This table lists the ionisation energy, minimum direct gap and electron affinity of 7 films with (001) faces, which I calculated with PW91 in SIESTA. All structures come from an earlier relaxation with PBE, and I used them as they were.

| crystal | crystal structure | film | ionisation energy (eV) | minimum direct gap (eV) | electron affinity (eV) |
|---|---|---|---|---|---|
| LiAlO2(001) | P4_12_12 | 7.9 Å | 6.4 | 3.755 | 2.626 |
| ZnWO4(001) | P2/c | 10.0 Å | 7.6 | 3.384 | 4.384 |
| AgReO4(001) | I4_1/a | 14.5 Å | 7.4 | 2.504 | 4.969 |
| ZnP2O6(001) | C2/c | 9.5 Å | 7.1 | 2.476 | 4.650 |
| Nb3N5(001) | Cmcm | 10.3 Å | 4.6 | 0.956 | 3.761 |
| Ta3N5(001) | Cmcm | 5.2 Å | 5.2 | 0.776 | 4.436 |
| ScN(001) | rock salt | 6.8 Å | 3.3 | 0.176 | 3.088 |

The minimum direct gap ranges from 0.176 eV for ScN(001) up to 3.755 eV for LiAlO2(001). As a rule, the minimum direct gap is larger where the ionisation energy is higher, though not in every case. AgReO4(001) has a higher ionisation energy than LiAlO2(001) (7.4 eV against 6.4 eV), yet its minimum direct gap is smaller (2.504 eV against 3.755 eV). I split the table into the 4 crystals that contain oxygen and the others. The mean minimum direct gap is 3.030 eV for the first group and 0.636 eV for the second.